For 8 crystals of three elements, the table gives the maximum zone-centre phonon frequency without LO shift, volume per atom and formation energy as calculated with PET-OMAD-S+D3(BJ) in UPET 0.3.1.

```
crystal    structure  max. phonon at Γ, no LO shift (cm⁻¹)  volume per atom (Å³)  formation energy (eV/atom)
ScB5N6         P-62m                                  1585                 9.221                     −1.0752
HfSi5N8           Pm                                  1104                11.262                     −1.2678
Si5SnC6         P3m1                                   921                11.021                     −0.0476
Si5SnC6         P31m                                   878                10.938                     −0.1070
GaInN2          P3m1                                   658                13.180                     −0.3035
ScIn2N3       Cmc2_1                                   606                14.743                     −0.6531
GaIn2Sb3        Imm2                                   214                31.293                     −0.0092
Zn3Hg2Te5      I-4m2                                   199                29.398                     −0.1959
```

The volume per atom of GaIn2Sb3, 31.293 Å³, is the largest in the table, and that of ScB5N6, 9.221 Å³, is the smallest. The maximum zone-centre phonon frequency without LO shift and the volume per atom tend to move in opposite directions across the table. A counterexample is HfSi5N8, whose maximum zone-centre phonon frequency without LO shift of 1104 cm⁻¹ is higher than the 878 cm⁻¹ of Si5SnC6 (P31m), while its volume per atom, 11.262 Å³, is larger than the 10.938 Å³ found for Si5SnC6 (P31m). Averaged over the 4 crystals that contain nitrogen, the volume per atom is 12.101 Å³, against 20.663 Å³ for the rest.